# A table of shear modulus, longitudinal speed of sound and mean nearest-neighbour distance for crystals that contain zirconium

For 10 crystals that contain zirconium, the shear modulus, longitudinal speed of sound and mean nearest-neighbour distance given below were calculated with PBE in GPAW 26.7.0.

```
crystal           structure  shear modulus (GPa)  longitudinal speed of sound (km/s)  mean nearest-neighbour distance (Å)
ZrSiTe               P4/nmm                 35.8                                3.80                                2.788
ZrCdCu2             Heusler                 50.8                                4.68                                2.773
ZrAlCu2             Heusler                 47.1                                5.36                                2.707
ZrCoAs         half-Heusler                 82.3                                5.91                                2.527
ZrC             zinc blende                 36.9                                6.12                                2.201
BaZrO3     cubic perovskite                 93.9                                6.73                                2.288
BaSrZr2O6            P4/mmm                 91.2                                6.95                                2.261
SrZrO3     cubic perovskite                 91.0                                7.26                                2.255
ZrCrN2               P4/mmm                149.1                                8.07                                2.198
ZrTiC2               P4/mmm                166.7                                8.84                                2.263
```

No crystal in the table exceeds ZrTiC2 in longitudinal speed of sound, at 8.84 km/s, and none falls below ZrSiTe, at 3.80 km/s. Crystals with a higher shear modulus tend to have a higher longitudinal speed of sound as well. ZrCdCu2 is an exception: its shear modulus is higher than that of ZrC (50.8 GPa against 36.9 GPa), yet its longitudinal speed of sound is lower (4.68 km/s against 6.12 km/s). The same irregularity appears for BaZrO3 relative to SrZrO3: a higher shear modulus of 93.9 GPa, compared with 91.0 GPa, goes with a lower longitudinal speed of sound of 6.73 km/s, compared with 7.26 km/s.